This table holds calculated density and minimum direct gap for 12 crystals that contain lithium. The method was PBEsol, and the program SIESTA 5.4.2. Unlike the other columns, the mean atomic mass was not calculated but derived from the formula.

\begin{tabular}{lrrrr}
\hline
crystal & structure & mean atomic mass (u) & density (g/cm³) & minimum direct gap (eV) \\
\hline
LiZnN & half-Heusler & 28.78 & 4.983 & 0.7 \\
LiBiO3 & R-3 & 52.78 & 6.924 & 1.0 \\
LiInO2 & Cmmm & 38.44 & 4.745 & 1.3 \\
LiPbBr3 & cubic perovskite & 90.77 & 3.764 & 1.4 \\
Li6BiAsO8 & P2 & 28.35 & 4.896 & 1.6 \\
LiTaO2 & P6\_3/mmc & 54.97 & 9.662 & 1.9 \\
LiNbO3 & cubic perovskite & 29.57 & 4.032 & 2.4 \\
LiHSe & Pmc2\_1 & 28.97 & 2.683 & 2.5 \\
LiSrH3 & cubic perovskite & 19.52 & 3.022 & 2.6 \\
LiI & zinc blende & 66.92 & 3.467 & 4.6 \\
LiAsF6 & R-3 & 24.48 & 3.449 & 4.7 \\
LiBr & wurtzite & 43.42 & 2.861 & 4.9 \\
\hline
\end{tabular}

The data indicate that a lower density is usually found alongside a larger minimum direct gap. Against the tendency, LiTaO2 shows a larger minimum direct gap than LiInO2 (1.9 eV against 1.3 eV) together with a higher density (9.662 g/cm³ against 4.745 g/cm³). The 5 crystals that contain oxygen have a mean minimum direct gap of 1.6 eV. The others have a mean of 3.1 eV. The minimum direct gap ranges from 0.7 eV for LiZnN to 4.9 eV for LiBr.